Calculated volumes per atom for crystals that contain lead

The table lists the volumes per atom of 11 crystals that contain lead, calculated with MACE-MPA-0 in MACE. The column for mean atomic mass was derived from the chemical formula, not calculated.

```
crystal,structure,volume per atom (Å³),mean atomic mass (u)
TiSiPb2O6,Fm-3m,11.6,59
PbTiO3,I4/mcm,12.6,61
SrTi2PbO6,Imm2,12.7,49
LiOsPb2O6,Fm-3m,12.9,71
TiTa2RuPb4O12,I4/mmm,13.3,77
PbCO3,R3m,14.1,53
ZrHfPb2O6,P4mm,14.9,78
BaCa2PbO,P4/mmm,27.4,88
Pb5Se2S3,R-3m,28.4,129
Cs2BaPbCl6,P4/mmm,41.2,82
Ba3LaPb2,Immm,43.9,161
```

Crystals with a larger volume per atom mostly had a higher mean atomic mass as well. Against this tendency, the mean atomic mass of SrTi2PbO6 (49 u) was lower than that of TiSiPb2O6 (59 u), even though its volume per atom was larger (12.7 Å³ against 11.6 Å³). Of all entries, the volume per atom of Ba3LaPb2 was largest (43.9 Å³), and that of TiSiPb2O6 was smallest (11.6 Å³). The mean volume per atom was 14.9 Å³ for the 8 crystals that contain oxygen, and 37.8 Å³ for the rest.